### Crystals of three elements: degree of spin polarisation near the Fermi level and Fermi velocity

This table holds 9 crystals of three elements. Each row gives the degree of spin polarisation near the Fermi level and Fermi velocity, calculated with PBEsol in Quantum ESPRESSO 7.5. All structures are first relaxed with PBE. Only then do we compute the values.

| crystal | structure | degree of spin polarisation (%) | mean Fermi velocity (×10⁵ m/s) |
|---|---|---|---|
| CoNiPd | P-6m2 | 78 | 2.17 |
| CoNi2Cu | Cmmm | 74 | 2.31 |
| CoNi2Pt | R3m | 73 | 2.88 |
| TiCoCu2 | Pmmm | 24 | 3.04 |
| RuBC | P-6m2 | 2 | 3.71 |
| CoPdPt | I4mm | 63 | 3.87 |
| Co2IrRu | P4/mmm | 10 | 3.90 |
| MnNi2Ge | Heusler | 23 | 4.09 |
| MnAuSb | half-Heusler | 32 | 4.61 |

At the top of the degree of spin polarisation near the Fermi level scale stands CoNiPd, with 78 %. At the bottom stands RuBC, with 2 %. The Fermi velocity and the degree of spin polarisation near the Fermi level tend to move in opposite directions. A higher Fermi velocity usually goes with a lower degree of spin polarisation near the Fermi level. RuBC has a Fermi velocity of 3.71 ×10⁵ m/s and a degree of spin polarisation near the Fermi level of 2 %. MnAuSb has a higher Fermi velocity, 4.61 ×10⁵ m/s. Its degree of spin polarisation near the Fermi level, 32 %, is nonetheless higher. This pair goes against the trend. The 4 crystals that contain nickel have a mean degree of spin polarisation near the Fermi level of 62 %. The others have a mean of 26 %.